The table lists the density and mean nearest-neighbour distance of 12 crystals that contain molybdenum, calculated with PET-OMat-S in UPET 0.3.1. Mean atomic masses are taken from the formulae, not from the calculations.

| crystal | density (g/cm³) | mean atomic mass (u) | mean nearest-neighbour distance (Å) |
|---|---|---|---|
| TaCo4Ni2Mo (Amm2) | 11.058 | 79 | 2.49 |
| NiMoSiGe (P2_1/m) | 7.324 | 64 | 2.36 |
| AlMo3C2 (P6_3/mmc) | 7.553 | 56 | 2.23 |
| Mg2MoB6 (P6/mmm) | 4.174 | 23 | 1.98 |
| MoSi (WC type) | 6.973 | 62 | 2.52 |
| Al2Co3Mo (P4/mmm) | 7.522 | 54 | 2.48 |
| AlNi2Cu2IrMo2 (Pmmm) | 10.277 | 82 | 2.63 |
| HfMoAs4 (Cm) | 8.591 | 96 | 2.62 |
| BaMo2O6 (P-31m) | 4.901 | 47 | 2.08 |
| Ca2MgMoO6 (I4/m) | 4.147 | 30 | 2.04 |
| ZrNb2MoN4 (P3m1) | 7.966 | 54 | 2.23 |
| Ta2W2Mo (I4mm) | 16.311 | 165 | 2.77 |

The mean nearest-neighbour distance of Ta2W2Mo is the largest in the table, at 2.77 Å, and that of Mg2MoB6 the smallest, at 1.98 Å. Where the mean atomic mass is higher, the mean nearest-neighbour distance is mostly larger too. Compare AlMo3C2 with Al2Co3Mo: the mean atomic mass is 56 u against 54 u, so higher for AlMo3C2, while the mean nearest-neighbour distance of AlMo3C2 is smaller, 2.23 Å against 2.48 Å. These results say nothing about whether every crystal listed can be made, and some of them exist only on paper.